Survey of change in volume per atom, distance to the site's neighbours and substitution energy across point defects in crystals that contain scandium

Listed below are 10 point defects in crystals that contain scandium together with their change in volume per atom, distance to the site's neighbours and substitution energy, each obtained from a PBEsol calculation in VASP.

```
crystal,crystal structure,defect,change in volume (%),mean distance to neighbours (Å),substitution energy (eV)
ScTaSi2O8,I-4m2,"In-doped, cell of 36 atoms",5.132,1.9469,8.3
Sc5InN6,P-3m1,"Si-doped, cell of 36 atoms",3.530,2.4816,6.5
YSc4N5,R-3m,"Si-doped, cell of 30 atoms",4.030,2.5462,6.5
Sc3AlN4,R-3m,"Ge-doped, cell of 32 atoms",0.105,2.0990,2.9
ScGa2InO6,P-3m1,"Zn-doped, cell of 30 atoms",0.473,1.9810,2.9
ScTaN2,P6_3/mmc,"Y-doped, cell of 32 atoms",1.555,2.2774,1.1
NaScO2,R-3m,"Mg-doped, +4.5% biaxial strain in the (0001) plane, cell of 28 atoms",-2.483,2.2591,1.1
Sc,hcp,"Li-doped, cell of 36 atoms",-0.407,3.2311,0.7
ScAl3C3,P6_3/mmc,"Si-doped, cell of 42 atoms",-0.769,1.9325,0.2
MgSc2Ga2,P4/mbm,"Pb-doped, cell of 30 atoms",0.276,2.9668,-0.1
```

At 8.3 eV, the substitution energy of In-doped ScTaSi2O8 exceeds that of every other entry, and at -0.1 eV, the substitution energy of Pb-doped MgSc2Ga2 is below all the rest. Taken as a whole, the table suggests that a larger change in volume per atom usually accompanies a higher substitution energy. One departure from the trend involves Mg-doped NaScO2 and Pb-doped MgSc2Ga2. The substitution energy is 1.1 eV for Mg-doped NaScO2 and -0.1 eV for Pb-doped MgSc2Ga2, whereas the change in volume per atom is -2.483 % and 0.276 % respectively, so the change in volume per atom of Mg-doped NaScO2 is smaller despite its higher substitution energy. Energies are quoted for neutral defects and refer to atoms being exchanged with the pure elements.